The values in the table come from TM calculations in VASP and give the mean nearest-neighbour distance and formation energy of 13 crystals of two elements. The mean atomic mass is given by the formula and is not a calculated result.

| crystal | structure | mean nearest-neighbour distance (Å) | mean atomic mass (u) | formation energy (eV/atom) |
|---|---|---|---|---|
| NbPt | Pmma | 2.78 | 144.0 | -0.637 |
| BiSb | R3m | 3.00 | 165.4 | -0.007 |
| NbCo2 | cubic Laves | 2.49 | 70.3 | -0.150 |
| Cu3Rh | Cmmm | 2.56 | 73.4 | 0.042 |
| LiO | zinc blende | 1.89 | 11.5 | -0.760 |
| Al12W | Im-3 | 2.71 | 39.0 | -0.056 |
| BP | WC type | 2.16 | 20.9 | 0.810 |
| ZrAu | P4/nmm | 2.87 | 144.1 | -0.528 |
| ZnS | P6_3mc | 2.32 | 48.7 | -0.776 |
| BP | zinc blende | 1.95 | 20.9 | -0.399 |
| FeCo | CsCl type | 2.44 | 57.4 | -0.112 |
| Zr3C2 | R-3m | 2.28 | 59.5 | -0.842 |
| Nb2W | I4/mmm | 2.79 | 123.2 | -0.032 |

The mean atomic mass and the mean nearest-neighbour distance largely go together: a higher mean atomic mass usually comes with a larger mean nearest-neighbour distance. Zr3C2 and Al12W go against this tendency: Zr3C2 has the higher mean atomic mass (59.5 u against 39.0 u), yet its mean nearest-neighbour distance is smaller (2.28 Å against 2.71 Å). The mean nearest-neighbour distance ranges from 1.89 Å for LiO to 3.00 Å for BiSb.